We calculated the c-axis Drude plasma energy, mean nearest-neighbour distance and density of states near the Fermi level of 9 crystals that contain lithium with PBEsol, using VASP, and collected the results in the table below. Unlike the other columns, the mean atomic mass needs no calculation. The formula gives it.

| crystal | structure | mean atomic mass (u) | c-axis Drude plasma energy (eV) | mean nearest-neighbour distance (Å) | DOS within 0.2 eV of the Fermi level (states/eV per atom) |
|---|---|---|---|---|---|
| Li2YB2C | I4/mmm | 23 | 2.7 | 1.928 | 0.314 |
| Li2PdH2 | I4/mmm | 24 | 1.1 | 1.781 | 0.091 |
| Li3Zn2 | R-3m | 30 | 4.7 | 2.617 | 0.344 |
| LiAg | CsCl type | 57 | 7.7 | 2.693 | 0.293 |
| LiAu | NiAs type | 102 | 8.4 | 2.641 | 0.249 |
| LiBi | P4/mmm | 108 | 6.0 | 3.136 | 0.321 |
| LiFePt2 | P4/mmm | 113 | 6.2 | 2.605 | 0.758 |
| LiInPt2 | P4/mmm | 128 | 7.8 | 2.754 | 0.305 |
| LiHg2 | P6/mmm | 136 | 7.9 | 2.884 | 0.302 |

There is a clear tendency here. Where the c-axis Drude plasma energy is higher, the mean atomic mass is usually higher too. The tendency does not hold for LiAg and LiBi. With 7.7 eV, LiAg has a higher c-axis Drude plasma energy than LiBi (6.0 eV), while its mean atomic mass, 57 u, is lower than that of LiBi (108 u). Of all entries, LiAu has the highest c-axis Drude plasma energy (8.4 eV) and Li2PdH2 the lowest c-axis Drude plasma energy (1.1 eV). LiAg and LiInPt2 are almost level in c-axis Drude plasma energy, at 7.7 eV and 7.8 eV. In mean atomic mass they are well apart, at 57 u and 128 u.